Using VASP 6.6.1 with HSE06, the band gaps were calculated for 10 crystals of three elements. The table below shows what came out. The crystal structures used here were relaxed beforehand with a different method, PBEsol. Unlike the other columns, the mean atomic mass needs no calculation of this kind. We can work it out from the formula alone.

| crystal | structure | band gap (eV) | mean atomic mass (u) |
|---|---|---|---|
| WSb2O6 | Aea2 | 1.804 | 58 |
| ScTaO4 | P-4m2 | 4.064 | 48 |
| AlInAs2 | R3m | 1.388 | 73 |
| HfNiSn | half-Heusler | 0.501 | 119 |
| InAlN2 | C2/m | 2.802 | 42 |
| FeSbTe | P2_1/c | 0.749 | 102 |
| HgSnSe | P4/nmm | 0.000 | 133 |
| GaAuS2 | I-42d | 0.877 | 83 |
| La4Ti3O12 | R-3 | 4.474 | 47 |
| Na3LiCl4 | Pm-3m | 6.765 | 27 |

In this table, a larger band gap mostly comes with a lower mean atomic mass. We should read this as a tendency, since not every pair of crystals follows it. One exception is given by ScTaO4 and InAlN2, with values of band gap of 4.064 eV and 2.802 eV and values of mean atomic mass of 48 u and 42 u. Here the crystal with the larger band gap, ScTaO4, has the higher mean atomic mass. The crystal with the largest band gap is Na3LiCl4 (6.765 eV), and the one with the smallest band gap is HgSnSe (0.000 eV).